For 7 crystals of space group C2/m that contain tin, the band gaps were calculated with r2SCAN. The calculations were performed with GPAW, and the results are collected in the table. Prior to these calculations, all structures had been relaxed with PBEsol. The column for the mean atomic mass contains no calculated results, since this quantity is determined by the formula.

<table>
<tr><th>crystal</th><th>mean atomic mass (u)</th><th>band gap (eV)</th></tr>
<tr><td>CuSn3</td><td>104.9</td><td>0.000</td></tr>
<tr><td>HfTiSn2S8</td><td>60.0</td><td>0.463</td></tr>
<tr><td>Li3Sn2Bi2</td><td>96.6</td><td>0.000</td></tr>
<tr><td>BaSn2PbS4</td><td>88.8</td><td>0.968</td></tr>
<tr><td>Ta2MnSnO8</td><td>55.3</td><td>1.599</td></tr>
<tr><td>Hf2GeSnO8</td><td>56.4</td><td>2.313</td></tr>
<tr><td>Na4AlAgSn2</td><td>58.0</td><td>0.000</td></tr>
</table>

Where the mean atomic mass is higher, the band gap is mostly smaller. One deviation from the trend is found when BaSn2PbS4 is compared with Na4AlAgSn2: with a higher mean atomic mass (88.8 u against 58.0 u), BaSn2PbS4 nevertheless has a band gap that is larger (0.968 eV against 0.000 eV).